Crystals of space group P4/mmm: shear modulus, elastic constant C12 and Debye temperature

For 10 crystals of space group P4/mmm, the shear modulus, elastic constant C12 and Debye temperature below were computed with MACE-MPA-0 using MACE.

| crystal | shear modulus (GPa) | C12 (GPa) | elastic Debye temperature (K) |
|---|---|---|---|
| Li2PbAsN | 27.15 | 58.38 | 271.9 |
| BaSnSeO2 | 42.56 | 76.92 | 323.7 |
| MnAl2Ag | 44.65 | 59.87 | 367.9 |
| MnCo2Ni2CuPt2 | 84.49 | 158.43 | 376.1 |
| TiTaAl2 | 65.37 | 73.42 | 396.4 |
| TiRuPb2O6 | 66.85 | 131.07 | 398.4 |
| AlGaRu2 | 105.71 | 122.80 | 473.6 |
| Ca2ZrTaO6 | 62.76 | 166.27 | 474.0 |
| Ni2Si5 | 54.14 | 95.68 | 484.2 |
| CoNiB2 | 133.03 | 274.70 | 711.8 |

- The shear modulus ranges from 27.15 GPa for Li2PbAsN to 133.03 GPa for CoNiB2.
- Broadly, elastic constant C12 and shear modulus rise together, so a higher elastic constant C12 usually means a higher shear modulus.
- Compare Ca2ZrTaO6 and AlGaRu2: the elastic constant C12 is 166.27 GPa against 122.80 GPa, so higher for Ca2ZrTaO6, but the shear modulus of Ca2ZrTaO6, 62.76 GPa, is lower than the 105.71 GPa of AlGaRu2.
- Averaged over the 3 crystals that contain nickel, the shear modulus is 90.55 GPa, against 59.29 GPa for the remainder.

Whether every crystal here can be made is not shown by such calculations, and some exist only on paper.